The following table gives the minimum direct gaps for 11 crystals of space group R32. The values are results of HSE06@PBE calculations run in GPAW. The crystal structures had been relaxed with PBEsol beforehand. The mean atomic mass is obtained from the formula of each compound and is therefore not an outcome of the calculations.

```
crystal,mean atomic mass (u),minimum direct gap (eV)
Al3InO6,29,5.540
YAl2GaO6,31,4.388
MgSnO3,38,4.048
YAl2InO6,35,3.951
NaP2HO6,18,3.763
Na2TaNO6,34,3.542
YGa2InO6,44,3.539
AlInS3,48,2.756
LaYAl2S6,47,2.377
Al7Te10,86,2.248
AlBiO3,57,2.140
```

- In general, the mean atomic mass is lower where the minimum direct gap is larger.
- A counterexample is provided by YAl2GaO6 and NaP2HO6. The former has the larger minimum direct gap, 4.388 eV as opposed to 3.763 eV, but the higher mean atomic mass, 31 u as opposed to 18 u.
- Of all crystals listed, Al3InO6 shows the largest minimum direct gap (5.540 eV). At the other end of the range stands AlBiO3, with 2.140 eV.
- Separating out the 8 crystals that contain oxygen gives a mean minimum direct gap of 3.864 eV for this subset and 2.460 eV for the others.